A table of maximum atomic spin moments for crystals that contain iridium

For 10 crystals that contain iridium, the maximum atomic spin moments were calculated with optB88-vdW using SIESTA, and the results are collected in the following table. All calculations start from structures relaxed earlier with PBEsol. No calculation is needed for the mean atomic mass, which is given by the formula.

| crystal | max. spin moment of an atom (μB) | mean atomic mass (u) |
|---|---|---|
| Mn3Co2IrGe6 (Cmmm) | 1.9 | 75.89 |
| Mn2CoIrGe2 (P-6m2) | 2.7 | 84.38 |
| Fe2Ni4PtIr (Pmm2) | 2.9 | 91.72 |
| Co3Ir (P3m1) | 1.6 | 92.25 |
| MnGa2Ir (P4/mmm) | 2.3 | 96.65 |
| CdCoIrSi (P4mm) | 0.1 | 97.91 |
| Co2RhIr (Cm) | 1.0 | 103.25 |
| Co2AgIr (Pmm2) | 1.8 | 104.49 |
| CoIr (R-3m) | 1.4 | 125.58 |
| CoIr2Ru (Cm) | 1.0 | 136.11 |

Fe2Ni4PtIr has the largest maximum atomic spin moment in the table, 2.9 μB, and CdCoIrSi the smallest maximum atomic spin moment, 0.1 μB. In most cases, a crystal with a larger maximum atomic spin moment has a lower mean atomic mass.

An exception to the tendency is found in CoIr and CdCoIrSi, where the maximum atomic spin moment is larger for CoIr (1.4 μB versus 0.1 μB) while the mean atomic mass of CoIr is higher (125.58 u versus 97.91 u). Averaged over the 3 crystals that contain manganese, the maximum atomic spin moment is 2.3 μB. For the remaining crystals the mean is 1.4 μB.